# Crystals of space group P3m1: formation energies

The formation energies shown for these 11 crystals of space group P3m1 come from rev-vdW-DF2 calculations run in VASP 6.6.1. No calculation is needed for the mean atomic mass, which the formula fixes.

| crystal | formation energy (eV/atom) | mean atomic mass (u) |
|---|---|---|
| Si8GeC7 | −0.126 | 24 |
| HfZnPb2O5 | −1.846 | 82 |
| ZrSn3Te3Se5 | −0.478 | 102 |
| ZrGaIn7Se7 | −0.387 | 95 |
| ZrMo3Te3Se5 | −0.503 | 96 |
| GaInSbI | −0.122 | 108 |
| TaWMo2Se8 | −0.672 | 99 |
| WMoTe2S2 | −0.505 | 100 |
| TiTaTe2Se2 | −0.686 | 107 |
| Ti5TeSe8S | −1.141 | 69 |
| WSn4Se8S2 | −0.309 | 90 |

No clear link between the mean atomic mass and the formation energy appears in these data. The formation energy ranges from −1.846 eV/atom for HfZnPb2O5 to −0.122 eV/atom for GaInSbI.